# Crystals that contain manganese: effective hole mass, minimum direct gap and maximum atomic spin moment

The effective hole mass, minimum direct gap and maximum atomic spin moment in the following table were computed in VASP with PBE, for 8 crystals that contain manganese. The mean atomic mass needs no calculation of this kind, since it follows from the formula of each crystal.

| crystal | structure | hole mass (mₑ) | minimum direct gap (eV) | mean atomic mass (u) | max. spin moment of an atom (μB) |
|---|---|---|---|---|---|
| Mn2BiBr | P-6m2 | 0.44 | 0.35 | 99.7 | 4.050 |
| CaLi3MnP3 | R-3 | 1.35 | 0.54 | 26.1 | 1.916 |
| MgMn2Se3 | Cmcm | 0.31 | 0.56 | 61.8 | 4.125 |
| BaMnSbF | P4/nmm | 0.47 | 0.74 | 83.3 | 3.764 |
| Mn2PCl | R-3m | 0.81 | 1.02 | 44.1 | 3.784 |
| Mn2SO | R-3m | 0.39 | 1.10 | 39.5 | 4.152 |
| CaMn2O4 | Fddd | 1.87 | 1.56 | 30.6 | 3.484 |
| SrMn2O4 | Fddd | 2.23 | 1.79 | 37.4 | 3.478 |

There is a general tendency for the effective hole mass to fall as the maximum atomic spin moment rises, though not in every case. Compare Mn2PCl and BaMnSbF: the maximum atomic spin moment is larger for Mn2PCl (3.784 μB, against 3.764 μB), but the effective hole mass is larger (0.81 mₑ, against 0.47 mₑ).